Substitution energy and distance to the site's neighbours for a set of antimony-doped crystals that contain germanium

Below are substitution energy and distance to the site's neighbours of 12 antimony-doped crystals that contain germanium, calculated with PBEsol using the unnamed code.

\begin{tabular}{lrrrr}
\hline
crystal & crystal structure & defect & substitution energy (eV) & mean distance to neighbours (Å) \\
\hline
Ti2SiGe & C2/m & Sb-doped, cell of 28 atoms & 0.57 & 2.9097 \\
Hf2Ge & I4/mcm & Sb-doped, cell of 24 atoms & 0.86 & 2.8441 \\
Zr2Ti2Si3Ge & Pm & Sb-doped, cell of 32 atoms & 1.41 & 2.7991 \\
NbWSi3Ge & Pm & Sb-doped, cell of 24 atoms & 1.46 & 2.7614 \\
W5Si6Ge4 & Cm & Sb-doped, cell of 30 atoms & 1.64 & 2.7277 \\
V3Ge & Pm-3n & Sb-doped, cell of 32 atoms & 0.59 & 2.7093 \\
Co3PdSi3Ge & R3 & Sb-doped, cell of 32 atoms & 1.54 & 2.7052 \\
Si6Ge3Sn2C & P1 & Sb-doped, cell of 48 atoms & 0.64 & 2.6431 \\
Si5Ge7 & C2 & Sb-doped, cell of 36 atoms & 0.94 & 2.6211 \\
Cu2GeS3 & Imm2 & Sb-doped, cell of 30 atoms & 1.89 & 2.5068 \\
Si3GeSn2N8 & Pm & Sb-doped, cell of 28 atoms & 1.70 & 2.0395 \\
Ca4GeN4 & P2\_1/c & Sb-doped, cell of 36 atoms & 2.26 & 2.0173 \\
\hline
\end{tabular}

As a rule, the entries with a higher substitution energy are those with a smaller distance to the site's neighbours. Compare Sb-doped NbWSi3Ge with Sb-doped Si6Ge3Sn2C. Sb-doped NbWSi3Ge has the higher substitution energy, 1.46 eV against 0.64 eV, and still its distance to the site's neighbours of 2.7614 Å is larger than the 2.6431 Å of Sb-doped Si6Ge3Sn2C. Of all entries, Sb-doped Ti2SiGe has the largest distance to the site's neighbours (2.9097 Å) and Sb-doped Ca4GeN4 the smallest (2.0173 Å). The energies assume neutral defects and atoms exchanged with the pure elements.